# Net spin moment per atom and Fermi velocity of crystals that contain iron

The table below lists the net spin moment per atom and Fermi velocity of 7 crystals that contain iron, calculated with PBE in GPAW. Prior to these calculations, the structures had been relaxed with LDA.

```
crystal            net moment per atom (μB)  mean Fermi velocity (×10⁵ m/s)
FeCoRuSi (F-43m)                      1.128                            3.07
VAlFeCo (F-43m)                       0.232                            1.78
ScTa2Fe (P4/mmm)                      0.223                            3.28
AlFe2Mo (Heusler)                     0.193                            1.94
Ta2MnFe (P4/mmm)                      0.177                            3.70
ZrTa2Fe (P4/mmm)                      0.157                            3.60
HfTa2Fe (P4/mmm)                      0.137                            3.89
```

As a rule, though not without exceptions, a higher Fermi velocity is accompanied by a smaller net spin moment per atom. A counterexample is provided by FeCoRuSi and VAlFeCo. The former has the higher Fermi velocity, 3.07 ×10⁵ m/s as opposed to 1.78 ×10⁵ m/s, but the larger net spin moment per atom, 1.128 μB as opposed to 0.232 μB. A comparison of group means shows that the 4 crystals that contain tantalum average 0.173 μB in net spin moment per atom, and the others 0.518 μB.